Films with (001) faces that contain oxygen, with minimum direct gap and mean nearest-neighbour distance

We calculated the minimum direct gap and mean nearest-neighbour distance of 8 films with (001) faces that contain oxygen with PBEsol, using VASP. The table collects the results.

| crystal | crystal structure | film | minimum direct gap (eV) | mean nearest-neighbour distance (Å) |
|---|---|---|---|---|
| ZrO2(001) | – | 8 Å, O at the surface | 3.9 | 2.00 |
| ZnWO4(001) | P2/c | 12.3 Å | 2.8 | 1.86 |
| TeO2(001) | P4_12_12 | 9.3 Å | 2.6 | 1.89 |
| GeSnO4(001) | P2_1/c | 7.6 Å | 1.0 | 1.87 |
| Zr3Ge2O10(001) | – | 8 Å, Ge at the surface | 2.6 | 1.90 |
| HfTiO4(001) | C2/m | 19.4 Å | 3.2 | 1.90 |
| TiO2(001) | rutile | 7.4 Å | 1.6 | 1.87 |
| SrCuO2(001) | Cmcm | 3.9 Å | 0.5 | 1.98 |

Sorting by mean nearest-neighbour distance does not bring the minimum direct gap into any clear order. The minimum direct gap ranges from 0.5 eV for SrCuO2(001) up to 3.9 eV for ZrO2(001).